Films that contain nitrogen, with calculated mean nearest-neighbour distance and surface energy

The table listed the mean nearest-neighbour distance and surface energy of 9 films that contain nitrogen, calculated with PET-OMat-S in UPET.

| crystal | crystal structure | film | mean nearest-neighbour distance (Å) | surface energy (J/m²) |
|---|---|---|---|---|
| HfTiNbN3(010) | Imm2 | 8.7 Å | 2.13 | 1.1 |
| Zr2AsN(110) | P4/mmm | 7.6 Å | 2.36 | -0.1 |
| La2BiN(100) | P4/nmm | 4.8 Å | 2.49 | 0.6 |
| NbWCN(11-20) | P3m1 | 8.7 Å | 2.12 | 3.0 |
| GaInSbN(11-20) | R3m | 9.7 Å | 2.17 | 0.2 |
| ScAlN2(010) | Pmmn | 6.5 Å | 2.09 | 1.0 |
| AlN(110) | rock salt | 7.2 Å | 1.96 | 3.1 |
| Ti8CN3(100) | Cmmm | 7.0 Å | 2.06 | 2.1 |
| ZrTiN2(100) | Pmmn | 4.6 Å | 2.00 | 2.1 |

The highest surface energy was calculated for AlN(110), at 3.1 J/m², and the lowest surface energy for Zr2AsN(110), at -0.1 J/m². Crystals with a larger mean nearest-neighbour distance tended to have a lower surface energy. Not every crystal followed this tendency. NbWCN(11-20), with a mean nearest-neighbour distance of 2.12 Å, had a larger mean nearest-neighbour distance than Ti8CN3(100) (2.06 Å), yet its surface energy of 3.0 J/m² was higher than the 2.1 J/m² of Ti8CN3(100). Although the mean nearest-neighbour distance of HfTiNbN3(010) (2.13 Å) was close to that of NbWCN(11-20) (2.12 Å), the surface energy differed markedly between them, 1.1 J/m² against 3.0 J/m².